The table lists the minimum direct gap and effective hole mass of 11 crystals of space group Cm, calculated with mBJ in VASP. The structures were not relaxed with the method used here but with r2SCAN.

| crystal | minimum direct gap (eV) | hole mass (mₑ) |
|---|---|---|
| MgZnTe2 | 2.809 | 0.460 |
| Sc2AlGaS6 | 1.598 | 1.306 |
| ZrSnPb2Se6 | 1.379 | 1.229 |
| MgZnSe2 | 3.397 | 0.604 |
| Al6GaP7 | 2.689 | 0.399 |
| MgZnS2 | 4.400 | 0.813 |
| ZrTiSnPb3O9 | 3.645 | 0.839 |
| Y2GaIn3N6 | 2.148 | 1.553 |
| NbVO5 | 2.740 | 2.584 |
| MgZnO2 | 3.911 | 1.737 |
| AlGa7N8 | 3.297 | 0.605 |

The values of effective hole mass span from 2.584 mₑ for NbVO5 down to 0.399 mₑ for Al6GaP7. No clear trend links the minimum direct gap to the effective hole mass here.